## Computed shear modulus, elastic constant C12 and Debye temperature across crystals that contain sulfur

The following values of shear modulus, elastic constant C12 and Debye temperature were calculated for 8 crystals that contain sulfur with PET-MAD-S 1.6+D3(BJ), using UPET 0.3.1. The mean atomic mass is not a calculated result but follows from the formula.

| crystal | structure | shear modulus (GPa) | C12 (GPa) | mean atomic mass (u) | elastic Debye temperature (K) |
|---|---|---|---|---|---|
| CdHgSeS | P3m1 | 14.55 | 45.34 | 106.01 | 167 |
| Cd4Hg2TeS5 | P3m1 | 13.46 | 47.96 | 94.89 | 170 |
| MgCdHgS3 | P3m1 | 14.99 | 53.47 | 72.25 | 202 |
| Y4As2S3 | P-6m2 | 35.60 | 60.78 | 66.85 | 322 |
| Mg5Te4S | I-4m2 | 14.09 | 21.93 | 66.40 | 211 |
| GaCd2CuS4 | I-42m | 21.82 | 59.56 | 60.79 | 260 |
| Mg3Te2S | I-4m2 | 16.15 | 22.99 | 60.03 | 236 |
| GaAsS4 | I-4 | 17.12 | 5.10 | 45.48 | 266 |

Where the shear modulus is higher, the Debye temperature is usually higher as well. CdHgSeS and Cd4Hg2TeS5 run against this tendency: CdHgSeS has the higher shear modulus (14.55 GPa against 13.46 GPa), yet its Debye temperature is lower (167 K against 170 K).